### Maximum shift of a host atom and outward shift of the neighbours of point defects in crystals that contain nickel from calculation

This table gives the maximum shift of a host atom and outward shift of the neighbours of 11 point defects in crystals that contain nickel. Every value was computed with PBEsol using VASP 6.6.1.

```
crystal    crystal structure                                                              defect  max. shift of a host atom (Å)  mean outward shift of neighbours (Å)
Ni3Pt3Sb2              P-4m2          Pt vacancy (next to 6 Ni, 2 Pt and 4 Sb), cell of 31 atoms                           0.51                                 -0.07
NiTe2                   Pa-3                                 Ni-on-Te antisite, cell of 24 atoms                           0.31                                  0.04
K2NiO2                I4/mmm  K vacancy, −1% biaxial strain in the (001) plane, cell of 24 atoms                           0.24                                  0.22
MnNiO3                   R-3                                        Mn vacancy, cell of 39 atoms                           0.23                                  0.14
BaNi2P4               I4/mmm                                        Ni vacancy, cell of 27 atoms                           0.12                                  0.05
NiP3                    Im-3                                        Ni vacancy, cell of 31 atoms                           0.10                                 -0.09
Ni3N                  P6_322                                         N vacancy, cell of 23 atoms                           0.06                                 -0.05
CoNiSi4               P4/mmm                                 Co-on-Si antisite, cell of 24 atoms                           0.05                                 -0.01
NiCu                    R-3m                                        Cu vacancy, cell of 31 atoms                           0.05                                 -0.03
CoNi3                   Cmmm               Ni vacancy (next to 2 Co and 10 Ni), cell of 31 atoms                           0.05                                 -0.03
Al3NiPtRh               P4mm                                        Ni vacancy, cell of 23 atoms                           0.04                                 -0.04
```

Comparing outward shift of the neighbours with maximum shift of a host atom across the entries reveals no clear pattern. The K vacancy in K2NiO2 has the largest outward shift of the neighbours in the table, at 0.22 Å, and the Ni vacancy in NiP3 the smallest, at -0.09 Å.